Values of gap between filled and empty levels and maximum atomic spin moment in point defects in crystals that contain germanium

The gap between filled and empty levels and maximum atomic spin moment of 8 point defects in crystals that contain germanium are given in the table. All of them were obtained from calculations with HSE06@PBE in GPAW. The crystal structures themselves had been relaxed beforehand with a different method, PBE.

```json
[
  {"crystal": "GeSnS2", "crystal structure": "–", "defect": "25% Al, sheet", "gap between filled and empty levels (eV)": 0.7, "max. spin moment of an atom (μB)": 0.151},
  {"crystal": "Si5GeN8", "crystal structure": "Pm", "defect": "N interstitial, cell of 29 atoms", "gap between filled and empty levels (eV)": 2.7, "max. spin moment of an atom (μB)": 0.296},
  {"crystal": "SiGeO4", "crystal structure": "C2", "defect": "P-doped, cell of 36 atoms", "gap between filled and empty levels (eV)": 2.7, "max. spin moment of an atom (μB)": 0.325},
  {"crystal": "Si2GeN4", "crystal structure": "Pm", "defect": "6.25% C", "gap between filled and empty levels (eV)": 1.9, "max. spin moment of an atom (μB)": 0.227},
  {"crystal": "Ge3N4", "crystal structure": "I-43d", "defect": "C-doped, cell of 28 atoms", "gap between filled and empty levels (eV)": 2.2, "max. spin moment of an atom (μB)": 0.236},
  {"crystal": "NaLiSi2Ge2N6", "crystal structure": "Cm", "defect": "16.7% C", "gap between filled and empty levels (eV)": 1.8, "max. spin moment of an atom (μB)": 0.234},
  {"crystal": "Si3Ge3N8", "crystal structure": "P-6", "defect": "C-doped, cell of 28 atoms", "gap between filled and empty levels (eV)": 1.9, "max. spin moment of an atom (μB)": 0.231},
  {"crystal": "SiGeSe2S2", "crystal structure": "C2", "defect": "Br-doped, cell of 36 atoms", "gap between filled and empty levels (eV)": 0.9, "max. spin moment of an atom (μB)": 0.146}
]
```

Averaged over the 5 crystals that contain nitrogen, the gap between filled and empty levels is 2.1 eV. For the remaining crystals the mean is 1.4 eV. The gap between filled and empty levels and the maximum atomic spin moment mostly move together in this table, with a larger gap between filled and empty levels usually meaning a larger maximum atomic spin moment. An example that does not fit is Si2GeN4 with 6.25% C, whose gap between filled and empty levels of 1.9 eV is larger than the 1.8 eV of NaLiSi2Ge2N6 with 16.7% C, while its maximum atomic spin moment, at 0.227 μB, is smaller than the 0.234 μB of NaLiSi2Ge2N6 with 16.7% C.